**The surface energy and mean nearest-neighbour distance of films that contain cobalt**

The following table contains the surface energy and mean nearest-neighbour distance of 10 films that contain cobalt. None of the values are measured. They were obtained from calculations with MACE-MPA-0 in MACE 0.3.16.

```
crystal,crystal structure,film,surface energy (J/m²),mean nearest-neighbour distance (Å)
CoP(001),Pnma,10.9 Å,1.6,2.1867
CoMo2S4(001),C2/m,5.4 Å,1.4,2.2365
TiVCo2Si2(100),Pmn2_1,3.6 Å,2.3,2.3277
ZrCoNiSi2(100),I-4m2,7.4 Å,2.1,2.3373
CoGe(100),C2/m,5.6 Å,1.7,2.3698
CoRuSiGe(110),P4mm,6.6 Å,1.2,2.3815
CoIrSiGe(100),P2_1,18.8 Å,1.2,2.3905
Co2Cu(001),P2/m,6.1 Å,1.6,2.4510
Co2Ni2Cu(001),Immm,12.4 Å,2.7,2.4554
Al2CoRu(110),Heusler,6.2 Å,2.2,2.5038
```

Knowing the surface energy of a crystal in this table does not allow a reliable guess at its mean nearest-neighbour distance.